### Summary of volume per atom and density for crystals that contain tellurium

The table below lists the volume per atom and density of 9 crystals that contain tellurium, calculated at the RPBE level with the unnamed plane-wave code. The mean atomic mass is not a calculated result: it follows directly from the chemical formula.

```
crystal     structure  volume per atom (Å³)  density (g/cm³)  mean atomic mass (u)
HgTe      zinc blende                38.555            7.067                   164
CdHg2Te3         P3m1                38.371            6.465                   149
HgCdTe2         P-4m2                38.273            6.163                   142
Cd3HgTe4        P-43m                38.058            5.717                   131
CdTe        NiAs type                30.313            6.574                   120
CdTe      zinc blende                37.899            5.258                   120
CoTe        NiAs type                18.009            8.600                    93
MnTe        NiAs type                24.757            6.122                    91
Li8Te3O         Pm-3m                19.561            3.214                    38
```

Crystals whose mean atomic mass is higher mostly show a larger volume per atom as well. Compare CoTe with MnTe: mean atomic mass 93 u against 91 u, volume per atom 18.009 Å³ against 24.757 Å³. Here the higher mean atomic mass comes with a smaller volume per atom, contrary to the tendency.